Calculated with LDA in CP2K 2026.2: minimum direct gap, volume per atom and density of 12 crystals of space group R3m. The formula alone gives the mean atomic mass. It is not an output of the calculations.

```
crystal    minimum direct gap (eV)  volume per atom (Å³)  density (g/cm³)  mean atomic mass (u)
MgSiN2                       1.795                  10.7            3.126                 20.10
Mg2Zn5O7                     0.952                  11.6            4.994                 34.82
AlInO3                       0.733                  11.5            5.505                 37.96
Mg4TeSe3                     1.324                  27.6            3.474                 57.72
Zn3Cd2S5                     1.248                  20.8            4.633                 58.13
MoAsF                        1.379                  15.3            6.855                 63.29
Zn5Se4S                      1.244                  21.2            5.291                 67.48
SiSn                         0.581                  25.8            4.725                 73.40
InS                          0.607                  25.0            4.884                 73.44
MgTe                         2.231                  33.1            3.814                 75.95
Zn3Cd2Se5                    0.609                  24.0            5.646                 81.58
Zn3Cd2Te5                    0.839                  29.7            5.911                105.90
```

- Of all entries, MgTe shows the largest volume per atom (33.1 Å³) and MgSiN2 the smallest (10.7 Å³).
- Crystals with a higher mean atomic mass mostly have a larger volume per atom as well.
- Against the trend, Zn5Se4S has a higher mean atomic mass than Mg4TeSe3, 67.48 u against 57.72 u, and a volume per atom that is smaller, 21.2 Å³ against 27.6 Å³.
- Down the group the volume per atom climbs without a break: Zn3Cd2S5 20.8 Å³, Zn3Cd2Se5 24.0 Å³, Zn3Cd2Te5 29.7 Å³.
- Averaged over the 3 crystals that contain tellurium, the volume per atom comes to 30.1 Å³. Over the others it comes to 18.4 Å³.